**Values of effective electron mass and minimum direct gap calculated for crystals of space group Cm**

The 9 crystals of space group Cm in the table were treated with r2SCAN in VASP, and their effective electron mass and minimum direct gap are given as calculated. The mean atomic mass is independent of the calculations, being determined by the formula.

| crystal | mean atomic mass (u) | electron mass (mₑ) | minimum direct gap (eV) |
|---|---|---|---|
| GaBiO3 | 65 | 0.38 | 3.406 |
| La5ScO9 | 59 | 2.07 | 4.223 |
| CuCNO | 26 | 1.33 | 2.811 |
| Hf2Pt2SeS7 | 88 | 0.43 | 1.108 |
| AlIn2AsP2 | 66 | 0.10 | 1.393 |
| AlGa3InSbAs4 | 77 | 0.05 | 0.554 |
| MgZnSe2 | 62 | 0.18 | 2.604 |
| Al3GaSe6 | 62 | 0.16 | 1.469 |
| HfAlGaMoO8 | 42 | 2.01 | 2.167 |

The mean atomic mass broadly decreases as the minimum direct gap increases across the table. Compared with HfAlGaMoO8, GaBiO3 has a larger minimum direct gap (3.406 eV against 2.167 eV) but a higher mean atomic mass (65 u against 42 u), contrary to the trend. The smallest minimum direct gap, 0.554 eV, belongs to AlGa3InSbAs4, and the largest, 4.223 eV, to La5ScO9. The calculations leave open whether each of these crystals can be made, and several exist only as theoretical structures.